What follows are calculated minimum direct gap, mean nearest-neighbour distance and effective electron mass for 8 single layers. I did the calculations in SIESTA 5.4.2 at the LDA level.

```json
[
  {"crystal": "ZrMo2O8", "minimum direct gap (eV)": 3.2, "mean nearest-neighbour distance (Å)": 1.78, "electron mass (mₑ)": 0.62},
  {"crystal": "GaInS2", "minimum direct gap (eV)": 2.3, "mean nearest-neighbour distance (Å)": 2.42, "electron mass (mₑ)": 0.21},
  {"crystal": "PtS2", "minimum direct gap (eV)": 1.9, "mean nearest-neighbour distance (Å)": 2.38, "electron mass (mₑ)": 0.37},
  {"crystal": "GaInSe2", "minimum direct gap (eV)": 1.7, "mean nearest-neighbour distance (Å)": 2.55, "electron mass (mₑ)": 0.15},
  {"crystal": "MoSe2", "minimum direct gap (eV)": 1.6, "mean nearest-neighbour distance (Å)": 2.53, "electron mass (mₑ)": 0.61},
  {"crystal": "GeAs", "minimum direct gap (eV)": 1.6, "mean nearest-neighbour distance (Å)": 2.45, "electron mass (mₑ)": 0.18},
  {"crystal": "BaIn2Te4", "minimum direct gap (eV)": 0.8, "mean nearest-neighbour distance (Å)": 3.03, "electron mass (mₑ)": 0.29},
  {"crystal": "HfPtSe3S", "minimum direct gap (eV)": 0.7, "mean nearest-neighbour distance (Å)": 2.48, "electron mass (mₑ)": 0.41}
]
```

The spread in minimum direct gap is set by ZrMo2O8, at 3.2 eV, and HfPtSe3S, at 0.7 eV. I see a general trend: a larger minimum direct gap usually comes with a smaller mean nearest-neighbour distance. One case that goes against this is GaInSe2 and HfPtSe3S: GaInSe2 has the larger minimum direct gap of the two (1.7 eV against 0.7 eV), yet its mean nearest-neighbour distance of 2.55 Å is larger than the 2.48 Å of HfPtSe3S.